Ionisation energy, band gap and electron affinity of films with (11-20) faces that contain oxygen

The table lists the ionisation energy, band gap and electron affinity of 10 films with (11-20) faces that contain oxygen. All values were calculated with HSE06 in VASP 6.6.1. All structures had already been relaxed with r2SCAN. This is a different method from the one used for the values.

| crystal | crystal structure | film | ionisation energy (eV) | band gap (eV) | electron affinity (eV) |
|---|---|---|---|---|---|
| KBrO3(11-20) | R3m | 8.9 Å | 7.577 | 5.794 | 1.782 |
| MgO(11-20) | wurtzite | 13.2 Å | 6.736 | 4.695 | 2.041 |
| RbSrCO3F(11-20) | P-6m2 | 5.3 Å | 6.382 | 4.961 | 1.420 |
| LaCuO2(11-20) | R-3m | 3.9 Å | 5.117 | 3.693 | 1.424 |
| MgScGaO4(11-20) | R3m | 4.9 Å | 6.563 | 4.464 | 2.099 |
| ZnSiO3(11-20) | R3m | 6.3 Å | 7.444 | 4.562 | 2.882 |
| La2ZnNiO6(11-20) | R-3 | 8.2 Å | 7.031 | 1.637 | 5.394 |
| NaSbO3(11-20) | R-3 | 8.0 Å | 8.111 | 3.629 | 4.483 |
| KMgNiIO6(11-20) | P312 | 10.4 Å | 7.128 | 1.911 | 5.217 |
| TiO2(11-20) | P6_222 | 9.5 Å | 8.258 | 4.521 | 3.737 |

No crystal in the table has a band gap above that of KBrO3(11-20), which is 5.794 eV. None has a band gap below that of La2ZnNiO6(11-20), which is 1.637 eV. Where the band gap is larger, the electron affinity is usually smaller.

ZnSiO3(11-20) and LaCuO2(11-20) form an exception. ZnSiO3(11-20) has the larger band gap of the two, with 4.562 eV against 3.693 eV. Its electron affinity, however, is larger, with 2.882 eV against 1.424 eV. LaCuO2(11-20) and NaSbO3(11-20) have nearly the same band gap, 3.693 eV and 3.629 eV. Their electron affinity differs clearly, with 1.424 eV against 4.483 eV.